What you see in the table are the work function, density of states near the Fermi level and mean nearest-neighbour distance of 12 films that contain magnesium, calculated with PBE using the unnamed code.

```
crystal          crystal structure                     film  work function (eV)  DOS within 0.2 eV of the Fermi level (states/eV per atom)  mean nearest-neighbour distance (Å)
MgHgS2(110)                 P4/mmm                   13.6 Å                 4.9                                                      0.207                                 2.65
MgZnPd2(101)                     –   9 Å, Mg at the surface                 4.1                                                      0.323                                 2.63
MgAlAu2(10-10)            P6_3/mmc                   11.5 Å                 4.2                                                      0.347                                 2.66
Mg2Cu3Au(001)                    –  13 Å, Mg at the surface                 3.6                                                      0.357                                 2.60
Mg3ZnIn2(010)                P-62m                   14.9 Å                 3.6                                                      0.405                                 2.99
Mg2ZnAg(110)               Heusler                    7.0 Å                 4.0                                                      0.407                                 2.86
MgAl(11-20)                   R-3m                    9.2 Å                 3.5                                                      0.413                                 2.88
CaMgSb4(010)                     –   9 Å, Mg at the surface                 4.2                                                      0.424                                 2.97
Mg2PdPt(010)                  C2/m                    4.5 Å                 3.9                                                      0.513                                 2.68
MgIn3(100)                  I4/mmm                    6.9 Å                 4.0                                                      0.571                                 3.24
Li2Mg(100)                    Cmcm                    4.9 Å                 2.8                                                      0.585                                 3.01
MgZr3Hf2(11-20)                  –  10 Å, Mg at the surface                 3.3                                                      1.091                                 3.08
```

In general, a larger mean nearest-neighbour distance comes with a higher density of states near the Fermi level in this table, with some exceptions. Mg3ZnIn2(010) and Mg2PdPt(010) go against the trend. Mg3ZnIn2(010) has the larger mean nearest-neighbour distance of the two (2.99 Å versus 2.68 Å), but its density of states near the Fermi level of 0.405 states/eV per atom is lower than the 0.513 states/eV per atom we get for Mg2PdPt(010). If you scan the density of states near the Fermi level column, the top value belongs to MgZr3Hf2(11-20) with 1.091 states/eV per atom and the bottom value to MgHgS2(110) with 0.207 states/eV per atom.